### Minimum direct gaps computed for a set of crystals that contain aluminium

The minimum direct gaps given here for 11 crystals that contain aluminium are results of PBEsol+D3(BJ) calculations run in GPAW. The structures were not relaxed with the method used here but with PBE+D3(BJ). The mean atomic mass is given by the composition and needs no calculation.

| crystal | structure | minimum direct gap (eV) | mean atomic mass (u) |
|---|---|---|---|
| AlB5N6 | Amm2 | 2.79 | 14 |
| AlB3N4 | Pmm2 | 2.68 | 14 |
| AlBN2 | P-6m2 | 2.23 | 16 |
| AlB3PN3 | Pmm2 | 1.40 | 17 |
| AlGa2B3N6 | P-6 | 2.58 | 24 |
| AlGa2B3N6 | Amm2 | 2.18 | 24 |
| AlCl3 | C2/m | 5.13 | 33 |
| LiAlBr2Cl2 | Cm | 3.20 | 44 |
| AlGa4In3S8 | P3m1 | 1.14 | 57 |
| AlBiO3 | R-3 | 3.22 | 57 |
| AlAgBr2Cl2 | Cm | 2.44 | 61 |

Within this table, the minimum direct gap cannot be read from the mean atomic mass. AlCl3 has the largest minimum direct gap in the set, 5.13 eV, while AlGa4In3S8 has the smallest minimum direct gap, 1.14 eV.